### Maximum zone-centre phonon frequency without LO shift, density and volume per atom computed for crystals that contain iodine

For 13 crystals that contain iodine we compute the maximum zone-centre phonon frequency without LO shift, density and volume per atom with MACE-MPA-0, using MACE 0.3.16, and collect the results in the table below.

```
crystal            max. phonon at Γ, no LO shift (cm⁻¹)  density (g/cm³)  volume per atom (Å³)
KCuHgI4 (P222)                                   122.84            4.052                  47.5
RbI (CsCl type)                                   55.72            3.912                  45.1
InPbI3 (Cmcm)                                    101.96            5.386                  43.3
CsGeI2Br (P4/mmm)                                 62.99            4.345                  41.2
CaCdAsI (Pmm2)                                   248.61            3.826                  38.4
AgPbI3 (Cmcm)                                    110.51            6.153                  37.6
K3ICl2 (P-6m2)                                   185.33            2.375                  36.7
Cd2PI (P3m1)                                     293.86            4.865                  32.7
Mg2AsI (R3m)                                     328.15            3.230                  32.2
NaS4I (I4_1/amd)                                 600.31            2.686                  28.7
Th2BiIO2 (P4mm)                                  326.24           10.222                  22.5
KAl4IO6 (P6/mmm)                                1045.54            2.403                  21.3
Fe2PI (R-3m)                                     303.63            6.434                  17.4
```

On the whole, the volume per atom falls as the maximum zone-centre phonon frequency without LO shift rises, although the trend admits exceptions. One exception concerns KCuHgI4 and CsGeI2Br: KCuHgI4 has the higher maximum zone-centre phonon frequency without LO shift, 122.84 cm⁻¹ compared with 62.99 cm⁻¹, but its volume per atom, 47.5 Å³, is larger than the 41.2 Å³ of CsGeI2Br. The maximum zone-centre phonon frequency without LO shift spans a range from 55.72 cm⁻¹ for RbI to 1045.54 cm⁻¹ for KAl4IO6.